Calculated mean nearest-neighbour distance, band gap and density of crystals that contain yttrium

The mean nearest-neighbour distance, band gap and density shown here for 10 crystals that contain yttrium come from revTPSS calculations run in VASP.

| crystal | structure | mean nearest-neighbour distance (Å) | band gap (eV) | density (g/cm³) |
|---|---|---|---|---|
| Cs2YAgI6 | Fm-3m | 3.26 | 2.76 | 4.632 |
| YBi | rock salt | 3.14 | 0.00 | 7.985 |
| YSb | rock salt | 3.08 | 0.00 | 5.976 |
| Y2PS | P4/mmm | 2.79 | 0.00 | 4.595 |
| YS | rock salt | 2.76 | 0.00 | 4.798 |
| YO | rock salt | 2.40 | 0.00 | 6.317 |
| YInN2 | R-3m | 2.39 | 1.53 | 7.049 |
| YAl2InN4 | Cmmm | 2.24 | 0.92 | 5.679 |
| LuYAl2O6 | Fm-3m | 1.99 | 2.99 | 6.932 |
| Y2AlGa3N6 | Cm | 1.98 | 1.62 | 5.309 |

The highest density in the table belongs to YBi, at 7.985 g/cm³, and the lowest density belongs to Y2PS, at 4.595 g/cm³. In this table, the mean nearest-neighbour distance and the density don't seem to be related in any clear way. With a mean nearest-neighbour distance of 1.99 Å for LuYAl2O6 and 1.98 Å for Y2AlGa3N6, the two are almost level, yet their values of density differ clearly, at 6.932 g/cm³ and 5.309 g/cm³.